Bulk modulus, Poisson's ratio, shear modulus and density for crystals that contain palladium

Calculations with WC in SIESTA gave the bulk modulus, Poisson's ratio, shear modulus and density shown here. The table contains 6 crystals that contain palladium.

```
crystal	structure	bulk modulus (GPa)	Poisson's ratio	shear modulus (GPa)	density (g/cm³)
LiPd	CsCl type	82.9	0.325	32.82	7.37
LiPdSn2	Heusler	79.2	0.418	13.74	7.66
PdPt3	Cu3Au type	264.1	0.388	64.02	19.21
CuPd	CsCl type	171.5	0.376	46.32	10.88
Pd3Pt	Cu3Au type	227.3	0.381	58.88	14.50
AuPd	CsCl type	183.2	0.394	41.88	15.81
```

As a rule, a higher density comes with a higher bulk modulus. The trend is clear but not strict. LiPdSn2 and LiPd form an exception. The density of LiPdSn2 is 7.66 g/cm³, against 7.37 g/cm³ for LiPd. The bulk modulus of LiPdSn2 is 79.2 GPa, which is lower than the 82.9 GPa of LiPd. PdPt3 has the highest density, with 19.21 g/cm³. LiPd has the lowest, with 7.37 g/cm³.